# Table of substitution energy, maximum atomic spin moment, distance to the site's neighbours and change in volume per atom for cobalt-doped crystals

For 11 cobalt-doped crystals I computed substitution energy, maximum atomic spin moment, distance to the site's neighbours and change in volume per atom at the PBE level in VASP. The table gives the values.

```
crystal    crystal structure                                                               defect  substitution energy (eV)  max. spin moment of an atom (μB)  mean distance to neighbours (Å)  change in volume (%)
Na3CuO2                 R-3c                                           Co-doped, cell of 24 atoms                       0.3                             1.716                            1.756                  0.89
Pd2Ir              CdI2 type                                           Co-doped, cell of 27 atoms                       0.0                             1.949                            2.731                 -0.62
AlInCu2S4                I-4                                           Co-doped, cell of 32 atoms                       1.0                             1.763                            2.267                 -0.07
Si3C                   P-4m2                                           Co-doped, cell of 32 atoms                      -0.8                             0.641                            2.034                 -3.23
FePd                    R-3m                                           Co-doped, cell of 32 atoms                       0.0                             2.931                            2.685                 -0.23
Al5CuWMo              P4/mmm                                           Co-doped, cell of 32 atoms                       0.5                             1.656                            2.702                 -0.19
CuAgS                   Cmcm  Co-doped, +1.5% biaxial strain in the (001) plane, cell of 24 atoms                       0.9                             1.694                            2.310                  0.32
CdPd5Se               P4/mmm                                           Co-doped, cell of 28 atoms                       1.9                             2.265                            2.791                 -1.37
BaHfFe2O6                 R3                                           Co-doped, cell of 30 atoms                       1.3                             3.731                            2.102                 -0.52
Sr3CrN3               P6_3/m                                           Co-doped, cell of 28 atoms                       2.1                             0.622                            1.773                 -1.31
Ru                       hcp                                           Co-doped, cell of 36 atoms                       0.4                             0.017                            2.672                 -0.58
```

The largest value of substitution energy in this set, 2.1 eV, is that of Co-doped Sr3CrN3. The smallest, -0.8 eV, is that of Co-doped Si3C. No clear connection between the substitution energy and the maximum atomic spin moment shows up in these results.